Below are 6 crystals that contain carbon with their Poisson's ratio, basal-plane product of resistivity and mean free path, electron mean free path at 300 K and phonon-limited resistivity at 300 K. All values were calculated with PBEsol using the unnamed plane-wave code.

| crystal | structure | Poisson's ratio | basal-plane product of resistivity and mean free path (×10⁻¹⁶ Ω m²) | electron mean free path at 300 K (nm) | resistivity from phonons at 300 K (μΩ cm) |
|---|---|---|---|---|---|
| ZrHf2CN2 | P3m1 | 0.219 | 8.7 | 7.2 | 13.4 |
| NbVBC | R3m | 0.245 | 11.1 | 3.4 | 36.4 |
| WMoC | I-4m2 | 0.249 | 11.4 | 5.9 | 21.6 |
| NbMo2CN2 | P3m1 | 0.249 | 12.2 | 6.3 | 26.6 |
| Ta2Nb2CN | P3m1 | 0.291 | 12.3 | 6.7 | 19.1 |
| ZrWC2 | P-6m2 | 0.277 | 36.3 | 13.2 | 23.4 |

The tendency is clear but not strict: a larger basal-plane product of resistivity and mean free path usually means a higher Poisson's ratio. An exception: ZrWC2, with basal-plane product of resistivity and mean free path 36.3 ×10⁻¹⁶ Ω m², has a Poisson's ratio of 0.277, while Ta2Nb2CN, with basal-plane product of resistivity and mean free path 12.3 ×10⁻¹⁶ Ω m², has 0.291. So ZrWC2 has the larger basal-plane product of resistivity and mean free path, but its Poisson's ratio is lower.